### Calculated maximum zone-centre phonon frequency without LO shift and minimum optical phonon frequency for crystals that contain gold

The table holds calculated maximum zone-centre phonon frequency without LO shift and minimum optical phonon frequency. It covers 10 crystals that contain gold. The calculations used PET-OMat-S in UPET. The mass column needs no calculation. The formula fixes it.

```
crystal,structure,"max. phonon at Γ, no LO shift (cm⁻¹)",min. optical phonon at Γ (cm⁻¹),mean atomic mass (u)
AuPdBi8,C222,103,23.00,198
Ag3Au2PdSn2,Pm,148,37.11,133
Hf2Au,I4/mmm,163,71.02,185
CrAuTe2,P-3m1,173,32.63,126
AlAu2,I4/mmm,182,76.32,140
YGaAu,P6_3/mmc,191,-35.57,119
Cu3Au2,C2/m,201,65.05,117
Zn3Ni3AuPt,P-4m2,219,77.94,96
NiAuSi4,P4/mmm,326,56.96,61
Au3PS3,R3c,417,25.72,103
```

The maximum zone-centre phonon frequency without LO shift ranges from 103 cm⁻¹ for AuPdBi8 to 417 cm⁻¹ for Au3PS3. In most cases a higher mean atomic mass goes with a lower maximum zone-centre phonon frequency without LO shift. This is a tendency, not a law. An exception: Hf2Au has a higher mean atomic mass than Ag3Au2PdSn2 (185 u against 133 u). Its maximum zone-centre phonon frequency without LO shift is higher all the same (163 cm⁻¹ against 148 cm⁻¹). The table marks imaginary frequencies with a negative sign. One such frequency is enough: the structure is not stable in this form.